Calculated values of minimum direct gap and mean nearest-neighbour distance for crystals that contain gallium

The minimum direct gap and mean nearest-neighbour distance of 13 crystals that contain gallium were computed at the r2SCAN level with GPAW 26.7.0. The table below gives the results.

| crystal | minimum direct gap (eV) | mean nearest-neighbour distance (Å) |
|---|---|---|
| AlGa4InSb6 (P3m1) | 0.194 | 2.671 |
| GaN (wurtzite) | 2.323 | 1.963 |
| LiGaHg2Te4 (I-4) | 0.888 | 2.700 |
| Al2GaBN4 (Pmm2) | 3.618 | 1.810 |
| Li2GaRhO4 (P-3m1) | 1.152 | 1.848 |
| Ga3Fe (P4_2/mnm) | 0.903 | 2.354 |
| GaInAsP (R3m) | 0.750 | 2.440 |
| Al2Ga2AsP3 (Pm) | 1.772 | 2.381 |
| Ga2AsP (P-4m2) | 1.548 | 2.403 |
| AlGa3SbP3 (R3m) | 0.900 | 2.422 |
| Al2GaSb2P (P3m1) | 0.572 | 2.513 |
| Ga3SbP2 (I-4m2) | 0.888 | 2.438 |
| GaInAg2S4 (I-42m) | 0.838 | 2.390 |

- Of all entries, Al2GaBN4 gave the largest minimum direct gap (3.618 eV) and AlGa4InSb6 the smallest (0.194 eV).
- In general, the minimum direct gap was smaller where the mean nearest-neighbour distance was larger.
- An exception appeared between LiGaHg2Te4 and GaInAsP. The mean nearest-neighbour distance was 2.700 Å for LiGaHg2Te4 and 2.440 Å for GaInAsP, but the minimum direct gap was 0.888 eV and 0.750 eV, so the minimum direct gap of LiGaHg2Te4 was larger.

These calculations did not show whether all of these crystals can be made, and some exist only on paper.